We calculated the minimum optical phonon frequency, longitudinal speed of sound, volume per atom and Young's modulus of 14 crystals that contain cobalt with EAM. The calculations used LAMMPS 22 Jul 2025. The table gives the results.

| crystal | structure | min. optical phonon at Γ (cm⁻¹) | longitudinal speed of sound (km/s) | volume per atom (Å³) | Young's modulus (GPa) |
|---|---|---|---|---|---|
| Co3Ni2Pd3 | Pmm2 | 50.50 | 4.9 | 12.7 | 146 |
| Co2PdPt | P2_1/m | 86.11 | 4.7 | 13.0 | 165 |
| FeCoNi2 | P-3m1 | 91.41 | 5.3 | 11.1 | 170 |
| CoCu | P-3m1 | 79.73 | 5.0 | 11.5 | 153 |
| Fe3CoNiPd | Cm | 123.75 | 4.8 | 12.1 | 118 |
| Fe5Co4Pd | P4/m | 102.11 | 5.6 | 11.7 | 179 |
| Co2Ni3Pd2Pt | Pmm2 | 100.32 | 4.7 | 12.4 | 157 |
| Fe5Co2 | C2/m | 145.74 | 5.8 | 11.5 | 195 |
| Co2NiPd | R-3m | 42.42 | 5.0 | 12.2 | 154 |
| Co3Ni3Pd2 | Pm | 72.70 | 4.9 | 12.2 | 151 |
| Fe4CoNi4Pt | Pm | 56.51 | 4.7 | 11.4 | 143 |
| Fe3Co | Immm | 107.05 | 5.9 | 11.5 | 198 |
| Co2Ni4Pd | R-3m | 53.71 | 5.3 | 11.7 | 182 |
| Fe2Co2NiPt | Amm2 | 68.77 | 5.0 | 11.5 | 181 |

For Young's modulus, Fe3Co stands at the top with 198 GPa. Fe3CoNiPd stands at the bottom with 118 GPa. The longitudinal speed of sound largely follows the Young's modulus. Crystals with a higher Young's modulus mostly show a higher longitudinal speed of sound. Co2PdPt and Co3Ni2Pd3 go against this trend. The Young's modulus of Co2PdPt is higher (165 GPa against 146 GPa). Yet its longitudinal speed of sound is lower: 4.7 km/s against 4.9 km/s. For the 9 crystals that contain nickel, the Young's modulus averages 156 GPa. The remaining crystals average 178 GPa.